Below are electron affinity and ionisation energy of 7 films with (11-20) faces that contain nitrogen. All values were calculated with PBE+D4 in CP2K. Before these calculations, each structure was relaxed with PBEsol.

| crystal | crystal structure | film | electron affinity (eV) | ionisation energy (eV) |
|---|---|---|---|---|
| GaInN2(11-20) | P3m1 | 5.0 Å | 4.6 | 5.2 |
| InAlN2(11-20) | P3m1 | 6.6 Å | 4.2 | 5.5 |
| GaAlN2(11-20) | P3m1 | 7.9 Å | 3.5 | 5.7 |
| In2AsN(11-20) | P3m1 | 7.7 Å | 4.5 | 4.9 |
| GaAl3N4(11-20) | P3m1 | 6.3 Å | 3.3 | 5.9 |
| AlGaPN(11-20) | P3m1 | 5.3 Å | 4.4 | 5.5 |
| Ga2PN(11-20) | R3m | 3.5 Å | 3.3 | 5.7 |

A lower ionisation energy is mostly found in crystals whose electron affinity is larger. GaInN2(11-20) does not fit this trend. Its electron affinity is larger than that of In2AsN(11-20) (4.6 eV against 4.5 eV), yet its ionisation energy is higher (5.2 eV against 4.9 eV). Split by whether they contain indium, the crystals give mean ionisation energy values of 5.2 eV (3 crystals) and 5.7 eV (the rest).